Comparing crystals that contain nitrogen by minimum direct gap, density and volume per atom

For 8 crystals that contain nitrogen, the table gives the minimum direct gap, density and volume per atom as calculated with SCAN. The calculations were run in VASP. The mean atomic mass is taken from the formula of each crystal and does not come from the calculations.

| crystal | structure | minimum direct gap (eV) | density (g/cm³) | mean atomic mass (u) | volume per atom (Å³) |
|---|---|---|---|---|---|
| AlBPN | P3m1 | 1.78 | 3.02 | 21 | 11.4 |
| AlN | wurtzite | 4.95 | 3.29 | 20 | 10.4 |
| ScBN2 | P-4m2 | 0.99 | 3.59 | 21 | 9.7 |
| MgZrN2 | R-3m | 2.47 | 5.23 | 36 | 11.4 |
| GaAlN2 | R-3m | 3.50 | 5.90 | 31 | 8.8 |
| InBN2 | R3m | 1.13 | 6.06 | 38 | 10.5 |
| GaInN2 | P-6m2 | 0.49 | 6.71 | 53 | 13.1 |
| NaTaN2 | R-3m | 2.16 | 8.19 | 58 | 11.8 |

Across most of the table, the crystals with a higher mean atomic mass are also the ones with a higher density. AlN and AlBPN are one counterexample. The mean atomic mass of AlBPN (21 u) is higher than that of AlN (20 u), but the density of AlBPN (3.02 g/cm³) is lower than that of AlN (3.29 g/cm³). Density depends on the mean atomic mass and the volume per atom, and for AlBPN the second of these decides the outcome. Each atom occupies 11.4 Å³, compared with 10.4 Å³ in AlN, which makes AlBPN the less dense crystal despite its heavier atoms.